## Gap between filled and empty levels, change in volume per atom and distance to the site's neighbours of point defects in crystals that contain oxygen

Below are the gap between filled and empty levels, change in volume per atom and distance to the site's neighbours of 9 point defects in crystals that contain oxygen. The calculations used r2SCAN+rVV10 as implemented in the unnamed plane-wave code.

```
crystal,crystal structure,defect,gap between filled and empty levels (eV),change in volume (%),mean distance to neighbours (Å)
LiNbO3,R-3,"K-doped, cell of 40 atoms",4.38,5.28,2.463
PbO2,Pa-3,"N-doped, cell of 48 atoms",0.00,0.44,2.239
Sr2NbAlO6,Fm-3m,"S-doped, cell of 40 atoms",2.92,3.76,2.232
In2O3,R-3c,"Te-doped, cell of 40 atoms",0.00,1.59,2.187
LiO,P6_3/mmc,"Zn-doped, cell of 72 atoms",0.15,1.07,2.091
MgAl2O4,Cmcm,"Co-doped, cell of 70 atoms",1.13,0.51,1.991
CuSiO3,Pmma,12.5% Al,0.00,-0.60,1.762
SiO2,I-42d,12.5% Fe,1.05,0.76,1.762
Ga4CdO7,C2/c,"Si-doped, cell of 24 atoms",0.00,-0.27,1.649
```

The gap between filled and empty levels and the change in volume per atom tend to rise together: a larger gap between filled and empty levels usually comes with a larger change in volume per atom. Co-doped MgAl2O4 and Te-doped In2O3 run counter to this tendency. The gap between filled and empty levels of Co-doped MgAl2O4 (1.13 eV) exceeds that of Te-doped In2O3 (0.00 eV), whereas the change in volume per atom of Co-doped MgAl2O4 (0.51 %) is smaller than that of Te-doped In2O3 (1.59 %).